**Calculated net spin moment per atom, density of states near the Fermi level and degree of spin polarisation near the Fermi level for crystals that contain platinum**

For 7 crystals that contain platinum, the table gives the net spin moment per atom, density of states near the Fermi level and degree of spin polarisation near the Fermi level. These values come from calculations with vdW-DF-cx, carried out in SIESTA. For the structures themselves we relied on a previous relaxation with PBE. The mean atomic mass comes straight from the formula and is not an outcome of the calculations.

| crystal | structure | net moment per atom (μB) | DOS within 0.2 eV of the Fermi level (states/eV per atom) | degree of spin polarisation (%) | mean atomic mass (u) |
|---|---|---|---|---|---|
| NiPt | WC type | 0.52 | 1.83 | 75.5 | 126.9 |
| Ni3Pt2 | C2/m | 0.56 | 1.53 | 65.0 | 113.2 |
| CoNiPt | P2/m | 0.94 | 1.19 | 61.2 | 104.2 |
| Fe3Pt | Cu3Au type | 2.11 | 1.07 | 65.5 | 90.7 |
| CoNiPt | Imm2 | 0.93 | 1.00 | 62.9 | 104.2 |
| MnPt3 | Cu3Au type | 1.05 | 0.82 | 21.6 | 160.0 |
| MnFe4Ni3Pt2 | Pm | 1.71 | 0.73 | 41.5 | 84.5 |

On the whole, crystals with a higher density of states near the Fermi level have a smaller net spin moment per atom, though there are exceptions. One exception is Fe3Pt compared with MnPt3. Although the density of states near the Fermi level of Fe3Pt is higher, at 1.07 states/eV per atom against 0.82 states/eV per atom, its net spin moment per atom of 2.11 μB is larger than the 1.05 μB of MnPt3. No crystal in the table exceeds Fe3Pt in net spin moment per atom, which reaches 2.11 μB there, and none falls below NiPt, at 0.52 μB.